The table lists work function, surface energy and density of states near the Fermi level for 9 films that contain silicon. All values were calculated with PBE in VASP.

```
crystal           crystal structure    film  work function (eV)  surface energy (J/m²)  DOS within 0.2 eV of the Fermi level (states/eV per atom)
Pt2SiGe(100)                 Pmn2_1   3.7 Å                 4.8                  0.842                                                       0.49
TiMoSi2Ge2(100)                  C2   4.2 Å                 4.5                  1.232                                                       0.49
CoAuSi2(100)                 Pmn2_1   5.3 Å                 4.6                  1.264                                                       0.50
CoNiSi3Ge(11-20)                R3m   5.8 Å                 4.8                  1.344                                                       0.64
Fe2SiGe(100)                   P2_1  13.7 Å                 4.4                  1.556                                                       0.92
NbSiC2(11-20)                   R3m   9.6 Å                 3.9                  1.663                                                       0.33
TaSiC2(11-20)                   R3m   8.0 Å                 4.1                  1.818                                                       0.24
NbNiSi(110)            half-Heusler   4.0 Å                 4.3                  1.951                                                       1.22
Ti2MoSi6(001)                  C222  13.0 Å                 3.7                  1.954                                                       0.61
```

In this table, a larger work function tends to go with a lower surface energy. The tendency has exceptions. Compare CoNiSi3Ge(11-20) with TiMoSi2Ge2(100). The work function is 4.8 eV for CoNiSi3Ge(11-20) and 4.5 eV for TiMoSi2Ge2(100), so it is larger for CoNiSi3Ge(11-20). The surface energy is 1.344 J/m² for CoNiSi3Ge(11-20) and 1.232 J/m² for TiMoSi2Ge2(100), which is higher for CoNiSi3Ge(11-20). The mean work function is 4.6 eV for the 4 crystals that contain germanium and 4.1 eV for all others.